## A table of formation energy, Grüneisen parameter and entropy at 298 K for crystals of space group Fm-3m

Using PBEsol in VASP, we calculated the formation energy, Grüneisen parameter and entropy at 298 K of 6 crystals of space group Fm-3m, and the results are listed below.

```
crystal    formation energy (eV/atom)  Grüneisen parameter at 300 K  entropy at 298 K (J/(K·mol of atoms))
CrW3                           0.0608                         1.723                                  30.57
VCr3                          -0.0689                         1.530                                  21.71
Nb3W                          -0.0367                         1.730                                  33.05
Cs2NaInF6                     -2.7712                         1.638                                  33.80
Cu6AuPt                       -0.1055                         2.152                                  34.56
Sr6SnPbO2                     -1.5621                         1.511                                  39.91
```

Of all entries, CrW3 has the highest formation energy at 0.0608 eV/atom, and Cs2NaInF6 has the lowest formation energy at -2.7712 eV/atom. In most cases, the crystals with a higher entropy at 298 K show a lower formation energy. Exceptions exist. Take CrW3: its entropy at 298 K, 30.57 J/(K·mol of atoms), is higher than that of VCr3, 21.71 J/(K·mol of atoms). Yet its formation energy, 0.0608 eV/atom, is higher than that of VCr3, -0.0689 eV/atom.